Here we look at 11 selenium-doped crystals. Their maximum atomic spin moment and maximum gap near the Fermi level, given in the table, come from calculations with HSE06 carried out in VASP. The crystal structures used here had been relaxed beforehand with another method, PBEsol.

| crystal | crystal structure | defect | max. spin moment of an atom (μB) | max. gap near the Fermi level (eV) |
|---|---|---|---|---|
| CsCl | rock salt | Se-doped, cell of 32 atoms | 0.513 | 3.08 |
| CaF2 | fluorite | Se-doped, cell of 24 atoms | 0.523 | 4.86 |
| GaN | wurtzite | Se-doped, cell of 36 atoms | 0.333 | 1.36 |
| NaSrAs | P-62m | Se-doped, cell of 27 atoms | 0.014 | 1.02 |
| CsBr | CsCl type | Se-doped, cell of 32 atoms | 0.509 | 3.27 |
| Si2GeN4 | Pm | Se-doped, cell of 28 atoms | 0.091 | 1.72 |
| Cs2IBr | P4/mmm | Se-doped, cell of 32 atoms | 0.512 | 2.61 |
| Al7Sb3As2P2 | R3m | Se-doped, cell of 42 atoms | 0.026 | 0.59 |
| LiCl | Immm | Se-doped, +1.5% biaxial strain in the (110) plane, cell of 54 atoms | 0.498 | 4.61 |
| Li5AgCl6 | P-3m1 | Se-doped, cell of 48 atoms | 0.503 | 3.66 |
| GaAgTe2 | I-42d | Se-doped, cell of 32 atoms | 0.325 | 0.55 |

The maximum gap near the Fermi level is largest for Se-doped CaF2, at 4.86 eV, and smallest for Se-doped GaAgTe2, at 0.55 eV. As a rule, though not without exceptions, a larger maximum atomic spin moment goes together with a larger maximum gap near the Fermi level in this table.

Se-doped CsCl and Se-doped LiCl go against this tendency. Se-doped CsCl has the larger maximum atomic spin moment (0.513 μB against 0.498 μB), yet its maximum gap near the Fermi level is smaller: 3.08 eV against 4.61 eV. A second exception appears when Se-doped Cs2IBr is compared with Se-doped Li5AgCl6. Se-doped Cs2IBr has the larger maximum atomic spin moment (0.512 μB against 0.503 μB), yet its maximum gap near the Fermi level of 2.61 eV is smaller than the 3.66 eV found for Se-doped Li5AgCl6. The crystals Se-doped CsCl and Se-doped CaF2 have nearly the same maximum atomic spin moment, 0.513 μB and 0.523 μB, yet their maximum gap near the Fermi level differs clearly: 3.08 eV against 4.86 eV. Taking the 3 crystals that contain chlorine as one group, we find a mean maximum gap near the Fermi level of 3.78 eV, and for all other crystals 2.00 eV.